### Summary of calculated mean nearest-neighbour distance and density of states near the Fermi level in crystals of two elements

We calculated the mean nearest-neighbour distance and density of states near the Fermi level of 9 crystals of two elements with SCAN, using VASP 6.6.1, and collect the results here. The column with the mean atomic mass needs no calculation, since it follows from the formula.

| crystal | structure | mean nearest-neighbour distance (Å) | DOS within 0.2 eV of the Fermi level (states/eV per atom) | mean atomic mass (u) |
|---|---|---|---|---|
| TaW | Cmme | 2.7082 | 0.65 | 182.4 |
| ZrHg3 | Cu3Au type | 3.1005 | 0.80 | 173.2 |
| AlNi | CsCl type | 2.4731 | 0.40 | 42.8 |
| PdIr2 | I4/mmm | 2.6313 | 1.09 | 163.6 |
| InSb | P4/mmm | 3.0279 | 0.52 | 118.3 |
| Co2Ge | P6_3/mmc | 2.3356 | 0.84 | 63.5 |
| Si7Ge | R3 | 2.3265 | 0.05 | 33.7 |
| TiC | P6_3/mmc | 2.0806 | 0.10 | 29.9 |
| WMo7 | Im-3m | 2.7239 | 0.47 | 106.9 |

Of all the crystals listed, PdIr2 has the highest density of states near the Fermi level (1.09 states/eV per atom) and Si7Ge the lowest (0.05 states/eV per atom). As a rule, the mean atomic mass is higher where the density of states near the Fermi level is higher, with some exceptions. The trend does not hold for PdIr2 and TaW. With 1.09 states/eV per atom against 0.65 states/eV per atom, PdIr2 has the higher density of states near the Fermi level, and still its mean atomic mass, at 163.6 u, is lower than that of TaW, at 182.4 u. Co2Ge and InSb also go against the tendency. The density of states near the Fermi level of Co2Ge is higher (0.84 states/eV per atom against 0.52 states/eV per atom), but its mean atomic mass (63.5 u) is lower than that of InSb (118.3 u).